# Crystals of two elements: calculated density and volume per atom

The table lists the density and volume per atom of 18 crystals of two elements, calculated with rSCAN in GPAW. Unlike the other columns, the mean atomic mass requires no calculation beyond the formula.

```
crystal,density (g/cm³),volume per atom (Å³),mean atomic mass (u)
CdPd (CsCl type),10.7,17.0,109
ZrO2 (P4_2/nmc),6.1,11.2,41
CuRu (WC type),10.7,12.8,82
VC (rock salt),5.9,8.9,31
BiTe (rock salt),8.2,34.0,168
PtS (P4_2/mmc),10.1,18.7,114
NbC (rock salt),7.8,11.1,52
LiCl (wurtzite),1.7,20.6,21
TaAs (WC type),12.2,17.3,128
VGa2 (P6_422),7.1,14.9,63
VSi2 (P6_422),4.7,12.6,36
TaC (rock salt),14.5,11.1,96
GeSe (rock salt),5.7,22.1,76
SiGe (Pmma),3.9,21.4,50
Si7Ge (Pmm2),2.7,20.4,34
NiCu3 (I4/mmm),9.3,11.1,62
HfRu (CsCl type),13.8,16.8,140
SnSe (rock salt),6.0,27.1,99
```

The highest density belongs to TaC (14.5 g/cm³). The lowest belongs to LiCl (1.7 g/cm³). In general, the mean atomic mass is higher where the density is higher. TaC does not follow this tendency: its density is higher than that of BiTe (14.5 g/cm³ compared with 8.2 g/cm³), yet its mean atomic mass is lower (96 u compared with 168 u). Although its atoms are heavier, BiTe is less dense than TaC because they take up more room, with a volume per atom of 34.0 Å³ against 11.1 Å³. NiCu3 is also an exception: its density is higher than that of SnSe (9.3 g/cm³ against 6.0 g/cm³), yet its mean atomic mass is lower (62 u against 99 u). Density is mean atomic mass over volume per atom, so the larger volume per atom of SnSe (27.1 Å³, against 11.1 Å³ for NiCu3) makes it the less dense crystal even though its atoms are heavier. The mean density is 3.8 g/cm³ for the 3 crystals that contain silicon and 8.7 g/cm³ for all others. Along VC 5.9 g/cm³, NbC 7.8 g/cm³, TaC 14.5 g/cm³, where a single element moves down its group, the density grows at each step.